## Calculated elastic constant C13 and band gap of crystals of three elements

This memo covers 8 crystals of three elements. Their elastic constant C13 and band gap were calculated with VASP 6.6.1 using PBEsol, and the results are tabulated below.

| crystal | C13 (GPa) | band gap (eV) |
|---|---|---|
| ZrHf3N4 (P4/mmm) | 120 | 0.0 |
| Al4AsP3 (P3m1) | 43 | 1.5 |
| Y3InN4 (P4/mmm) | 96 | 0.4 |
| Al2NiRh (P4/mmm) | 161 | 0.0 |
| Li2P2C (I4/mmm) | 19 | 0.9 |
| Ni4Si3Ge (R3) | 142 | 0.0 |
| Ta2MoN3 (P-6m2) | 220 | 0.0 |
| CsMgSb (P4/nmm) | 12 | 0.8 |

For the 3 entries that contain nitrogen, the mean band gap is 0.1 eV. The remaining entries have a mean of 0.6 eV. A larger band gap tends to go with a lower elastic constant C13, although not in every case. This does not hold for every pair. Al4AsP3 has the larger band gap (1.5 eV against 0.8 eV for CsMgSb), yet its elastic constant C13 is higher: 43 GPa against 12 GPa.